The minimum direct gap, mean nearest-neighbour distance and electron affinity of films that contain magnesium

In the table below are the minimum direct gap, mean nearest-neighbour distance and electron affinity of 11 films that contain magnesium. These values were not taken from elsewhere but calculated by us with r2SCAN in VASP 6.6.1.

```
crystal            crystal structure    film  minimum direct gap (eV)  mean nearest-neighbour distance (Å)  electron affinity (eV)
MgV2O6(010)                     C2/m   6.9 Å                    3.073                                 1.72                    4.89
MgSiN2(010)                   Pna2_1  12.9 Å                    3.772                                 1.79                    2.11
MgZn4S5(11-20)                   R3m   5.8 Å                    3.254                                 2.28                    3.09
Mg2SeS(100)                     Pmmn   9.4 Å                    1.683                                 2.54                    3.43
MgS(001)                   rock salt  15.5 Å                    3.758                                 2.56                    2.26
MgZn2Te3(11-20)                 P3m1   6.5 Å                    2.470                                 2.63                    3.44
MgZnCd3Te5(11-20)                R3m   4.5 Å                    2.619                                 2.70                    3.13
MgTe(10-10)                 wurtzite   7.9 Å                    3.112                                 2.72                    2.98
Mg5Te3Se2(100)                  C2/m  13.7 Å                    1.762                                 2.73                    3.67
Mg2Sn(111)              antifluorite  11.8 Å                    1.406                                 2.88                    2.98
NaMgSb(101)                   P4/nmm  11.8 Å                    0.925                                 2.94                    3.95
```

The table suggests that a larger mean nearest-neighbour distance goes, more often than not, with a smaller minimum direct gap. Against this trend, MgTe(10-10) combines a larger mean nearest-neighbour distance than Mg2SeS(100) (2.72 Å versus 2.54 Å) with a minimum direct gap that is larger (3.112 eV versus 1.683 eV).